## Computed volume per atom and density for crystals that contain palladium

For 10 crystals that contain palladium, we calculated the volume per atom and density with PET-OMat-S, using UPET. The results are collected in the table below. The mean atomic mass is given for reference and follows from the formula, not from the calculations.

| crystal | structure | volume per atom (Å³) | density (g/cm³) | mean atomic mass (u) |
|---|---|---|---|---|
| Ag2AuPd | P-6m2 | 17.15 | 12.6 | 129.8 |
| PdPtSiGe | P4mm | 15.57 | 10.7 | 100.6 |
| ZnPd2 | Pnma | 14.82 | 10.4 | 92.7 |
| CoPd | Pmmm | 13.28 | 10.3 | 82.7 |
| Co5Pd3 | C2/m | 12.74 | 10.0 | 76.7 |
| Fe2Ni3Pd3 | Pm | 12.87 | 9.8 | 75.9 |
| Co2NiPd | P2_1/m | 12.06 | 9.7 | 70.7 |
| InNiAgPd | P3m1 | 16.71 | 9.6 | 97.0 |
| Fe2CoPd | P3m1 | 12.59 | 9.1 | 69.3 |
| CrPdO2 | C2/m | 11.85 | 6.7 | 47.6 |

The largest volume per atom in the table belongs to Ag2AuPd (17.15 Å³), and the smallest to CrPdO2 (11.85 Å³). A larger volume per atom is mostly accompanied by a higher mean atomic mass in this set, though not in every case.

Fe2Ni3Pd3 runs against this trend. Its volume per atom is larger than that of Co5Pd3 (12.87 Å³ against 12.74 Å³), yet its mean atomic mass is lower (75.9 u against 76.7 u). The 4 crystals that contain cobalt have a mean volume per atom of 12.67 Å³, the others one of 14.83 Å³.